Below you find the distance to the site's neighbours and change in volume per atom for 8 point defects in crystals that contain antimony. The numbers are calculated values. We used PBE+D3(BJ) in VASP.

```
crystal,crystal structure,defect,mean distance to neighbours (Å),change in volume (%)
NbSbS4,P-6m2,"Hf-doped, cell of 24 atoms",2.553,1.808
BiSb5Te6,P3m1,"Pb-doped, cell of 36 atoms",3.175,0.408
Sb4Se3S3,Pmc2_1,"Te-doped, cell of 40 atoms",3.084,0.822
BiSb2Te3,P3m1,"Se-doped, cell of 36 atoms",2.843,-0.787
InSbTe2Se,R3m,14.3% Bi,2.968,0.793
In3SbSe4S2,Cm,8.33% As,2.723,-1.357
BiSb3Te4S2,Cm,"In-doped, cell of 30 atoms",2.625,-0.447
BiSbTe3,R-3m,16.7% P,2.732,-7.856
```

The largest change in volume per atom belongs to Hf-doped NbSbS4 (1.808 %). The smallest change in volume per atom belongs to BiSbTe3 with 16.7% P (−7.856 %). In this table, the change in volume per atom and the distance to the site's neighbours show no clear relation. Among the crystals that contain bismuth, 4 in all, the mean change in volume per atom is −2.171 %. Among the others it is 0.516 %.